I ran PET-OMAD-S calculations in UPET for 10 crystals of space group P4/mmm, and the table gives their elastic constant C13, Debye temperature, elastic constant C11 and volume per atom.

```
crystal	C13 (GPa)	elastic Debye temperature (K)	C11 (GPa)	volume per atom (Å³)
Al5GaN6	169.4	1052.31	581.14	8.5
TaNbC2	132.9	530.97	471.34	11.0
Ti2AlRu	132.3	386.14	180.54	14.9
Zr4AgAu	107.8	217.05	143.56	20.5
MgZnCu6	103.9	361.19	151.51	12.3
InAg6Si	96.4	193.62	119.00	16.9
TiAlMo2	92.4	391.55	211.89	15.3
Hf3TiN4	88.2	532.94	457.12	10.9
Al3Ag	56.1	353.67	140.60	16.1
MgHgS2	52.5	288.05	124.89	19.0
```

The elastic constant C11 and the Debye temperature tend to move together in this set: crystals with a higher elastic constant C11 usually have a higher Debye temperature. TaNbC2 does not follow this: its elastic constant C11 is higher than that of Hf3TiN4 (471.34 GPa against 457.12 GPa), yet its Debye temperature is lower (530.97 K against 532.94 K).